**Table: mean nearest-neighbour distance and surface energy for films with (010) faces**

Here we have 10 films with (010) faces. For each one the table gives the mean nearest-neighbour distance and surface energy. These are calculated values, from MACE-MPA-0 runs in MACE.

| crystal | crystal structure | film | mean nearest-neighbour distance (Å) | surface energy (J/m²) |
|---|---|---|---|---|
| HfO2(010) | P2_12_12 | 7.7 Å | 2.0129 | 2.50 |
| Ta3CN2(010) | Amm2 | 18.3 Å | 2.0732 | 2.34 |
| CoCuSi2(010) | Pmn2_1 | 5.2 Å | 2.2968 | 1.64 |
| NiPtSiGe(010) | P2_1/m | 3.6 Å | 2.3067 | 1.01 |
| Al2GaAsP2(010) | Imm2 | 5.9 Å | 2.3528 | 0.72 |
| PtIrSi2(010) | P2_1/m | 5.3 Å | 2.3785 | 1.78 |
| CoTe2(010) | Pnnm | 9.4 Å | 2.5082 | 0.34 |
| Ga3InSbAs3(010) | Cm | 8.3 Å | 2.5237 | 0.44 |
| TlAgTe(010) | Pnma | 4.9 Å | 2.8780 | 0.14 |
| Ba2Sn(010) | Pnma | 5.7 Å | 3.4534 | 0.33 |

In this set, Ba2Sn(010) has the largest mean nearest-neighbour distance: 3.4534 Å. HfO2(010) lies at the other end, with 2.0129 Å. A rough rule holds in this set. A higher surface energy tends to come with a smaller mean nearest-neighbour distance. Treat it as a tendency only. Not every pair follows the trend. For PtIrSi2(010) the surface energy is 1.78 J/m² and the mean nearest-neighbour distance is 2.3785 Å. For NiPtSiGe(010) they are 1.01 J/m² and 2.3067 Å. So PtIrSi2(010) has the higher surface energy, but its mean nearest-neighbour distance is larger.